Listed here are 10 point defects in crystals that contain gallium together with their substitution energy, density of states near the Fermi level and change in volume per atom. The calculations used r2SCAN as implemented in VASP.

```
crystal    crystal structure                      defect  substitution energy (eV)  DOS within 0.4 eV of the Fermi level (states/eV per atom)  change in volume (%)
Al2GaCo3              P4/mmm  Pb-doped, cell of 24 atoms                     2.940                                                        0.4                  4.82
Ga2SbP                  P3m1  Pb-doped, cell of 36 atoms                     1.247                                                        0.1                  2.44
GaCuSn2O6                 R3  Hg-doped, cell of 40 atoms                     3.682                                                        0.6                  2.35
Ga4PN3                  P3m1  Cd-doped, cell of 32 atoms                     1.063                                                        0.0                  1.61
Ga4Sb3P                P-43m  Cd-doped, cell of 32 atoms                     0.731                                                        0.2                  1.00
GaAg2                  P-62m  Cd-doped, cell of 27 atoms                    -0.244                                                        0.2                  0.89
YTi2Ga4               I4/mmm  Al-doped, cell of 28 atoms                     0.196                                                        0.7                  0.17
V2GaC               P6_3/mmc  Ge-doped, cell of 32 atoms                     0.132                                                        0.6                 -0.10
GaFe3                  Fm-3m  Ge-doped, cell of 32 atoms                     0.196                                                        0.8                 -0.28
GaIn2Te3               P-3m1   S-doped, cell of 24 atoms                    -0.035                                                        0.4                 -2.40
```

Crystals with a higher substitution energy mostly have a larger change in volume per atom as well. Compare Ge-doped GaFe3 with Cd-doped GaAg2. Ge-doped GaFe3 has the higher substitution energy, 0.196 eV against -0.244 eV, and still its change in volume per atom of -0.28 % is smaller than the 0.89 % of Cd-doped GaAg2. Substitution energy ranges from -0.244 eV for Cd-doped GaAg2 up to 3.682 eV for Hg-doped GaCuSn2O6. All defects are neutral. Their energies refer to atoms exchanged with the pure elements.